For 20 crystals of two elements, the elastic constant C12, maximum zone-centre phonon frequency without LO shift and shear modulus were calculated with SevenNet-l3i5 using SevenNet and are given below.

| crystal | C12 (GPa) | max. phonon at Γ, no LO shift (cm⁻¹) | shear modulus (GPa) |
|---|---|---|---|
| Sn3N4 (P6_3/m) | 88.8 | 709 | 36 |
| TiN (rock salt) | 180.5 | 486 | 140 |
| FeSi (P2_13) | 155.9 | 385 | 69 |
| Cu7Ir (P4/mmm) | 153.8 | 241 | 43 |
| RuW7 (Im-3m) | 275.3 | 213 | 91 |
| Ga2Ru (P4/mmm) | 44.5 | 288 | 45 |
| Sc3Tl (Cu3Au type) | 63.5 | 200 | 20 |
| AgRe4 (I4/mmm) | 176.2 | 176 | 62 |
| Fe7Cu (Fm-3m) | 101.7 | 275 | 33 |
| Al4Co (R-3m) | 86.0 | 366 | 27 |
| SiO2 (P4_12_12) | 2.9 | 1173 | 41 |
| Fe5Mo3 (Im-3m) | 208.7 | 285 | 77 |
| HfO2 (P4_2/nmc) | 228.6 | 671 | 49 |
| Mg2Pt (P6_222) | 63.0 | 261 | 20 |
| PdPt5 (P-6m2) | 196.5 | 170 | 59 |
| Fe7Ni (Fm-3m) | 149.0 | 276 | 38 |
| NbMo (CsCl type) | 187.8 | 170 | 42 |
| FeCo (CsCl type) | 63.3 | 175 | 36 |
| Co5Pd (P-6m2) | 181.2 | 309 | 70 |
| CoCu (P-3m1) | 183.2 | 355 | 54 |

For TiN and CoCu, the elastic constant C12 is 180.5 GPa and 183.2 GPa, nearly the same, whereas the shear modulus is 140 GPa and 54 GPa. The elastic constant C12 and the shear modulus tend to rise together: a higher elastic constant C12 usually comes with a higher shear modulus. The tendency fails for Fe7Cu and Ga2Ru. Although Fe7Cu has the higher elastic constant C12, 101.7 GPa against 44.5 GPa, its shear modulus of 33 GPa is lower than the 45 GPa of Ga2Ru.